### Lattice parameter a and degree of spin polarisation near the Fermi level for a set of crystals of space group R3

The lattice parameter a and degree of spin polarisation near the Fermi level were calculated for 16 crystals of space group R3. The method is PBEsol. The program is the unnamed code.

| crystal | a (Å) | degree of spin polarisation (%) |
|---|---|---|
| TiAl3O6 | 4.8721 | 100 |
| Mn2FeAuO6 | 4.9749 | 100 |
| GaFe2BiO6 | 5.1780 | 100 |
| Ti2MnFeO6 | 5.0383 | 94 |
| TiCr3S6 | 5.7884 | 92 |
| FeCo3Si3Ge | 6.2672 | 49 |
| Fe3TeO6 | 5.2203 | 46 |
| Co3RuSi3Ge | 6.3532 | 41 |
| TiIn3O6 | 5.4560 | 39 |
| Co3RuSi4 | 6.3186 | 38 |
| FeRuSb2O6 | 5.5683 | 30 |
| FeRuBi2O6 | 5.6141 | 28 |
| CrIr3Si4 | 6.6914 | 17 |
| TiNiBi2Se6 | 6.8547 | 17 |
| TiNiBi2Te6 | 7.3241 | 12 |
| CrCo3Si4 | 6.2674 | 8 |

The mean degree of spin polarisation near the Fermi level is 67 % for the crystals that contain oxygen. There are 8 of them. The mean for all other crystals is 34 %. Crystals with a higher degree of spin polarisation near the Fermi level mostly have a smaller lattice parameter a. One exception is Co3RuSi3Ge. It has a higher degree of spin polarisation near the Fermi level than FeRuBi2O6 (41 % against 28 %), but a larger lattice parameter a (6.3532 Å against 5.6141 Å).